We calculated the elastic constant C44 and Poisson's ratio of 11 crystals that contain barium with PBEsol, using VASP. The results are listed below.

| crystal | C44 (GPa) | Poisson's ratio |
|---|---|---|
| BaMgGe (half-Heusler) | 3 | 0.3815 |
| BaZn (R-3m) | 15 | 0.2210 |
| BaLiAs (P-6m2) | 18 | 0.2316 |
| BaTe2S (P-42_1m) | 20 | 0.2952 |
| Ba2NCl (R-3m) | 24 | 0.3082 |
| Ba3PbO (Pm-3m) | 28 | 0.2262 |
| BaNaVF6 (P312) | 31 | 0.3373 |
| BaCuAs (P-6m2) | 32 | 0.2408 |
| BaIn2P2 (P6_3/mmc) | 33 | 0.2420 |
| BaB6 (Pm-3m) | 108 | 0.1577 |
| Ba2TiRuO6 (Fm-3m) | 110 | 0.2616 |

Knowing the elastic constant C44 of a crystal in this table tells little about its Poisson's ratio. Similar elastic constants C44 do not guarantee similar Poisson's ratios: BaB6 has 108 GPa and 0.1577, Ba2TiRuO6 has 110 GPa and 0.2616. The Poisson's ratio ranges from 0.1577 for BaB6 to 0.3815 for BaMgGe.